## Computed densities for crystals of space group C2/m

For 7 crystals of space group C2/m, the table reports the densities as calculated with PBE in SIESTA 5.4.2. The calculations do not produce the mean atomic mass. The formula alone determines it.

```
crystal    mean atomic mass (u)  density (g/cm³)
Mg6SbAsP2                    40             2.77
CdPbTe2                     144             7.43
Ta3WO8                       71            10.03
Ni5Te8                      101             7.51
Ni5S8                        42             4.49
Si4Ge3                       47             3.87
Na6ZnSn2                     49             2.84
```

Ta3WO8 shows the highest density in the table, at 10.03 g/cm³, while Mg6SbAsP2 shows the lowest density, at 2.77 g/cm³. A higher density generally goes along with a higher mean atomic mass in this table, although the trend is not strict. Against the trend, the mean atomic mass of Ta3WO8 is lower than that of CdPbTe2, 71 u against 144 u, although its density is higher, 10.03 g/cm³ against 7.43 g/cm³. The volume per atom explains why CdPbTe2 is less dense than Ta3WO8 despite its heavier atoms. It is 32.1 Å³ for CdPbTe2 and 11.8 Å³ for Ta3WO8. A further exception involves Ni5S8 and Na6ZnSn2: Ni5S8 has the higher density (4.49 g/cm³ against 2.84 g/cm³), yet its mean atomic mass of 42 u is lower than the 49 u of Na6ZnSn2. Na6ZnSn2 has the heavier atoms, yet Ni5S8 has the higher density. The reason is the larger volume per atom of Na6ZnSn2, 28.6 Å³ compared with 15.6 Å³. CdPbTe2 and Ni5Te8 have nearly the same density (7.43 g/cm³ and 7.51 g/cm³) but clearly different mean atomic masses (144 u and 101 u). The volumes that PBE gives usually exceed the measured ones slightly, so the densities fall slightly short.